Calculated values of elastic constant C11, volume per atom and longitudinal speed of sound for crystals that contain niobium

We calculated the elastic constant C11, volume per atom and longitudinal speed of sound of 7 crystals that contain niobium with PET-OMat-S, using UPET 0.3.1, and collect the results in the table below.

| crystal | C11 (GPa) | volume per atom (Å³) | longitudinal speed of sound (km/s) |
|---|---|---|---|
| Nb4FeS8 (F-43m) | 89.06 | 19.6 | 4.740 |
| NbCuRhRu (P4mm) | 264.82 | 14.6 | 5.447 |
| Nb3Co3Si2Ge (P-6) | 299.61 | 13.8 | 6.356 |
| LaNbC2 (R-3m) | 280.06 | 14.8 | 6.569 |
| Ti6NbCrC4 (P-6m2) | 310.42 | 12.6 | 7.046 |
| HfNb2O6 (P4_2/mnm) | 304.35 | 12.5 | 7.067 |
| Hf2TiNb2C5 (I4mm) | 486.82 | 11.6 | 7.264 |

Values of the elastic constant C11 span the interval between 89.06 GPa, found for Nb4FeS8, and 486.82 GPa, found for Hf2TiNb2C5. The volume per atom and the elastic constant C11 are inversely correlated: where the volume per atom is larger, the elastic constant C11 is usually lower. This trend is not without exceptions. LaNbC2 has a larger volume per atom than NbCuRhRu (14.8 Å³ against 14.6 Å³), yet its elastic constant C11 is higher (280.06 GPa against 264.82 GPa). The 3 crystals that contain carbon have a mean elastic constant C11 of 359.10 GPa, compared with 239.46 GPa for the remaining crystals.